# Calculated elastic constant C44, transverse speed of sound and mean nearest-neighbour distance of crystals of the CsCl type

Each row is one of 14 crystals of the CsCl type, and the columns give its elastic constant C44, transverse speed of sound and mean nearest-neighbour distance as calculated with SevenNet-0 using SevenNet 0.13.0.

| crystal | C44 (GPa) | transverse speed of sound (km/s) | mean nearest-neighbour distance (Å) |
|---|---|---|---|
| AlCo | 107.4 | 3.495 | 2.4725 |
| AlFe | 137.7 | 3.951 | 2.4860 |
| AlNi | 65.0 | 2.442 | 2.4995 |
| AlRh | 66.0 | 2.580 | 2.6018 |
| AlIr | 45.7 | 1.506 | 2.6141 |
| TiMo | 30.6 | 2.156 | 2.7393 |
| ScCu | 23.1 | 1.993 | 2.8190 |
| InPd | 24.4 | 1.022 | 2.8653 |
| LuIr | 43.3 | 1.391 | 2.9056 |
| ScAg | 21.8 | 1.467 | 2.9839 |
| YZn | 20.1 | 1.908 | 3.1017 |
| GdAg | 17.1 | 1.238 | 3.1893 |
| LiGd | 22.6 | 1.774 | 3.2500 |
| BaZn | 9.4 | 1.313 | 3.5670 |

In most cases a crystal with a larger mean nearest-neighbour distance than another has a lower elastic constant C44. One pair that goes against it is LuIr (mean nearest-neighbour distance 2.9056 Å, elastic constant C44 43.3 GPa) and ScCu (mean nearest-neighbour distance 2.8190 Å, elastic constant C44 23.1 GPa). LuIr has the larger mean nearest-neighbour distance, yet its elastic constant C44 is higher.

BaZn has the largest mean nearest-neighbour distance, 3.5670 Å, and AlCo the smallest, 2.4725 Å. A series in which one element moves down its group shows the mean nearest-neighbour distance increasing at every step: AlCo 2.4725 Å, AlRh 2.6018 Å, AlIr 2.6141 Å. For AlFe the mean nearest-neighbour distance is 2.4860 Å and the elastic constant C44 137.7 GPa. For AlNi these are 2.4995 Å and 65.0 GPa: nearly the same mean nearest-neighbour distance, clearly different elastic constant C44.